Calculations with PBE+D2 in Quantum ESPRESSO 7.5 supply the band gaps of 8 crystals that contain magnesium, and the table collects the results. The structures used here were not relaxed with the same method but had been relaxed beforehand with PBE. The mean atomic mass given in the table is not a result of the calculations but follows directly from the chemical formula.

```
crystal      structure  mean atomic mass (u)  band gap (eV)
Mg2Zn5CdSe8        R3m                    70           0.95
Mg2Zn5O7           R3m                    35           1.11
Mg3Cd3Te5Se         Cm                    94           1.33
Mg3Cd3Se4S2         Cm                    66           1.47
MgCdS2            P3m1                    50           1.92
Mg3Zn2O5          Immm                    28           2.51
Mg4ZnO5         I4/mmm                    24           2.63
ScAlMgO4           R3m                    23           4.24
```

ScAlMgO4 stands out with a band gap of 4.24 eV, the largest in the table, while the band gap of Mg2Zn5CdSe8, at 0.95 eV, is the smallest. Crystals with a higher mean atomic mass tend to have a smaller band gap, although this is a tendency rather than a strict rule. Compare Mg3Cd3Se4S2 with Mg2Zn5O7: Mg3Cd3Se4S2 has the higher mean atomic mass, 66 u against 35 u, while its band gap of 1.47 eV is larger than the 1.11 eV of Mg2Zn5O7. Averaged over the 3 crystals that contain selenium, the band gap comes to 1.25 eV. The remaining crystals give a mean of 2.48 eV. It should be kept in mind that such calculations say nothing about whether every one of these crystals can be made. Some of them are known only on paper.